**Selenium-doped crystals that contain fluorine: change in volume per atom and gap between filled and empty levels**

Calculations with r2SCAN, performed in VASP 6.6.1, yield the change in volume per atom and gap between filled and empty levels of the 7 selenium-doped crystals that contain fluorine listed below.

| crystal | crystal structure | defect | change in volume (%) | gap between filled and empty levels (eV) |
|---|---|---|---|---|
| BaBrF | P4/nmm | Se-doped, cell of 24 atoms | 0.499 | 0.82 |
| SrF2 | fluorite | Se-doped, cell of 24 atoms | 8.136 | 0.00 |
| KIF4 | I4/mcm | Se-doped, cell of 24 atoms | -2.053 | 1.44 |
| PbClF | P4/nmm | Se-doped, cell of 24 atoms | 1.182 | 0.71 |
| Cs2IF | P4/mbm | Se-doped, cell of 32 atoms | -0.993 | 1.14 |
| BaClF | P4/nmm | Se-doped, cell of 24 atoms | 1.487 | 0.83 |
| SrClF | P4/nmm | Se-doped, cell of 24 atoms | 1.822 | 0.87 |

The gap between filled and empty levels and the change in volume per atom tend to move in opposite directions across the table. Of Se-doped SrClF and Se-doped BaBrF, it is Se-doped SrClF that has the larger gap between filled and empty levels (0.87 eV, against 0.82 eV for Se-doped BaBrF). Its change in volume per atom, however, is larger: 1.822 % against 0.499 %.